# Computed volume per atom and minimum direct gap of crystals of space group Pm

All values in the following table come from PBE calculations in VASP and give the volume per atom and minimum direct gap of 13 crystals of space group Pm.

\begin{tabular}{lrr}
\hline
crystal & volume per atom (Å³) & minimum direct gap (eV) \\
\hline
Ta3B3N8 & 11.340 & 1.4 \\
Y2GaBN4 & 12.252 & 2.0 \\
Si5GeN8 & 10.944 & 4.1 \\
BaZnSeO & 23.484 & 1.0 \\
AlGaIn2As2P2 & 25.003 & 0.5 \\
Sn2Pb2Te2SeS & 30.985 & 0.3 \\
Li6MoSiO8 & 10.855 & 2.7 \\
Mg5ZnSe5S & 25.662 & 2.2 \\
Al8As7P & 23.189 & 1.5 \\
Hg2Pb2Se3S & 30.170 & 0.5 \\
Na2AsH2I & 21.531 & 0.5 \\
HfSi4GeN8 & 11.980 & 2.8 \\
ScIn3N4 & 15.706 & 0.7 \\
\hline
\end{tabular}

Of all the crystals in the table, Sn2Pb2Te2SeS has the largest volume per atom at 30.985 Å³, while Li6MoSiO8 has the smallest at 10.855 Å³. As a rule of thumb for this table, a larger minimum direct gap goes along with a smaller volume per atom, though not in every case.

One exception to this is Mg5ZnSe5S, which has a larger minimum direct gap than ScIn3N4 (2.2 eV against 0.7 eV), yet its volume per atom of 25.662 Å³ is larger than the 15.706 Å³ of ScIn3N4. For the 3 crystals that contain sulfur, the volume per atom averages 28.939 Å³, whereas the other crystals come to 16.628 Å³ on average.